This table contains work function, density of states near the Fermi level and mean nearest-neighbour distance of 15 films with (010) faces that contain tungsten, computed at the PBE level with VASP.

```
crystal           crystal structure                     film  work function (eV)  DOS within 0.2 eV of the Fermi level (states/eV per atom)  mean nearest-neighbour distance (Å)
NbWO4(010)                     Cmmm                   14.2 Å               4.944                                                       0.49                                1.979
Nb3W3S2O10(010)                   –   11 Å, S at the surface               4.411                                                       0.51                                2.026
Hf3W3Se2O10(010)                  –  10 Å, Se at the surface               4.065                                                       0.65                                2.074
ZrHfWN3(010)                   Imm2                    8.9 Å               2.594                                                       0.38                                2.184
WP2(010)                     Cmc2_1                   11.2 Å               4.905                                                       0.38                                2.288
VW3Si8(010)                    Immm                   11.8 Å               4.427                                                       0.57                                2.552
PtW2Si2Ge(010)                    –   8 Å, Pt at the surface               4.728                                                       0.69                                2.634
ReW(010)                          –   9 Å, Re at the surface               5.012                                                       1.09                                2.662
WMo(010)                       Cmmm                    6.7 Å               4.761                                                       0.92                                2.689
W2Mo(010)                      Fmmm                    9.0 Å               4.768                                                       0.86                                2.690
TaAlW2(010)                       –   9 Å, Al at the surface               4.452                                                       0.82                                2.693
NbW2Mo3(010)                   Cmm2                    9.0 Å               4.585                                                       0.85                                2.697
TiW(010)                       Cmmm                   13.7 Å               4.575                                                       1.49                                2.713
NbWMo(010)                     Fmm2                    9.1 Å               4.524                                                       0.86                                2.724
TaW(010)                       Cmmm                   18.5 Å               4.753                                                       0.83                                2.773
```

- The mean nearest-neighbour distance is largest for TaW(010) and smallest for NbWO4(010), with values of 2.773 Å and 1.979 Å respectively.
- Where the mean nearest-neighbour distance is larger, the density of states near the Fermi level is usually higher too.
- One exception is given by TaW(010) and ReW(010), with values of mean nearest-neighbour distance of 2.773 Å and 2.662 Å and values of density of states near the Fermi level of 0.83 states/eV per atom and 1.09 states/eV per atom. Here the crystal with the larger mean nearest-neighbour distance, TaW(010), has the lower density of states near the Fermi level.
- A similar mean nearest-neighbour distance, 2.697 Å for NbW2Mo3(010) and 2.713 Å for TiW(010), is accompanied by a clearly different density of states near the Fermi level: 0.85 states/eV per atom and 1.49 states/eV per atom respectively.